### Calculated ionisation energy, electron affinity and minimum direct gap of films that contain hafnium

Listed here are 12 films that contain hafnium together with their ionisation energy, electron affinity and minimum direct gap, as calculated in SIESTA 5.4.2 at the LDA level. Before these calculations, the structures had been relaxed using PBE.

<table>
<tr><th>crystal</th><th>crystal structure</th><th>film</th><th>ionisation energy (eV)</th><th>electron affinity (eV)</th><th>minimum direct gap (eV)</th></tr>
<tr><td>HfSiO4(110)</td><td>I4_1/amd</td><td>9.4 Å</td><td>8.1</td><td>3.94</td><td>4.2</td></tr>
<tr><td>HfGeO4(001)</td><td>I4_1/a</td><td>7.9 Å</td><td>7.7</td><td>4.37</td><td>3.6</td></tr>
<tr><td>HfO2(100)</td><td>Pca2_1</td><td>10.6 Å</td><td>7.3</td><td>3.32</td><td>3.9</td></tr>
<tr><td>HfCdO3(001)</td><td>C2/m</td><td>7.1 Å</td><td>6.6</td><td>3.89</td><td>2.7</td></tr>
<tr><td>ZrHfO4(110)</td><td>I4_1/a</td><td>5.4 Å</td><td>5.7</td><td>2.93</td><td>2.8</td></tr>
<tr><td>HfAl2PbO6(11-20)</td><td>P-3m1</td><td>7.0 Å</td><td>5.0</td><td>3.19</td><td>1.8</td></tr>
<tr><td>MgHf2IN3(110)</td><td>P4/mmm</td><td>6.7 Å</td><td>4.9</td><td>4.61</td><td>0.2</td></tr>
<tr><td>CaHfPN(11-20)</td><td>R3m</td><td>5.3 Å</td><td>4.0</td><td>2.82</td><td>1.2</td></tr>
<tr><td>HfWO4(100)</td><td>Pmn2_1</td><td>6.1 Å</td><td>3.9</td><td>3.64</td><td>0.3</td></tr>
<tr><td>HfSiC2(11-20)</td><td>P6_3mc</td><td>6.6 Å</td><td>3.8</td><td>2.91</td><td>1.1</td></tr>
<tr><td>HfC(110)</td><td>zinc blende</td><td>3.6 Å</td><td>3.7</td><td>3.02</td><td>0.8</td></tr>
<tr><td>HfNbO4(010)</td><td>Pmmn</td><td>7.2 Å</td><td>3.7</td><td>3.54</td><td>0.2</td></tr>
</table>

Crystals with a higher ionisation energy generally have a larger minimum direct gap as well, though not without exception. MgHf2IN3(110) and HfSiC2(11-20) run against this trend. The ionisation energy of MgHf2IN3(110) is higher (4.9 eV versus 3.8 eV), while its minimum direct gap is smaller (0.2 eV versus 1.1 eV). Among the 8 crystals that contain oxygen, the ionisation energy averages 6.0 eV. Among the remaining crystals it averages 4.1 eV.